This table contains calculated maximum atomic spin moment and volume per atom for 8 crystals that contain manganese. Method: PBE+U. Program: VASP 6.6.1.

\begin{tabular}{lrrr}
\hline
crystal & structure & max. spin moment of an atom (μB) & volume per atom (Å³) \\
\hline
GdMn6Ge6 & P6/mmm & 7.0 & 14.7 \\
Mn3AgF7 & Imma & 4.7 & 14.3 \\
LiTi2MnF10 & Fdd2 & 4.7 & 14.2 \\
K2Mn3CuF12 & R-3m & 4.2 & 16.6 \\
CsMnAuF6 & Imma & 3.6 & 18.0 \\
Mn3ZnAg2O8 & R-3m & 3.4 & 11.8 \\
Rb2Mn3SnO9 & P6\_3/m & 3.1 & 16.9 \\
Li2Y2Mn3O10 & I4/mmm & 3.0 & 10.7 \\
\hline
\end{tabular}

Of all entries, CsMnAuF6 has the largest volume per atom, 18.0 Å³, and Li2Y2Mn3O10 the smallest volume per atom, 10.7 Å³. No clear relation between volume per atom and maximum atomic spin moment is seen in this table. Mean volume per atom: 13.1 Å³ for the 3 crystals that contain oxygen, 15.6 Å³ for the rest.